# Change in volume per atom and maximum atomic spin moment of point defects in crystals that contain oxygen

The change in volume per atom and maximum atomic spin moment shown here were obtained from PBEsol calculations in the unnamed plane-wave code for 11 point defects in crystals that contain oxygen.

| crystal | crystal structure | defect | change in volume (%) | max. spin moment of an atom (μB) |
|---|---|---|---|---|
| ScFeBi2O6 | R3 | 4.17% Cl | 10.848 | 3.487 |
| Ba3HfTi2O9 | Cmm2 | P-doped, cell of 30 atoms | 8.520 | 0.377 |
| SrCa4O5 | C2/m | P-doped, cell of 30 atoms | 4.970 | 0.498 |
| MnCrO4 | Cmmm | Cl-doped, cell of 24 atoms | 4.783 | 2.141 |
| Sc2AlGaO6 | Cm | Cl-doped, cell of 40 atoms | 3.407 | 0.153 |
| Al2NiO4 | spinel | Au-doped, cell of 28 atoms | 3.323 | 1.641 |
| Y2O3 | P-3m1 | Ba-doped, cell of 45 atoms | 2.580 | 0.083 |
| SiO2 | P4_12_12 | 12.5% Au | 0.733 | 0.237 |
| MgO | rock salt | Cr-doped, cell of 54 atoms | 0.476 | 3.207 |
| WO3 | P6/mmm | 11.1% Pt | -0.198 | 0.473 |
| GeO2 | rutile | Co-doped, cell of 24 atoms | -1.073 | 0.663 |

The maximum atomic spin moment ranged from 0.083 μB for Ba-doped Y2O3 to 3.487 μB for ScFeBi2O6 with 4.17% Cl. I looked for a link between change in volume per atom and maximum atomic spin moment but found none that was clear in these data.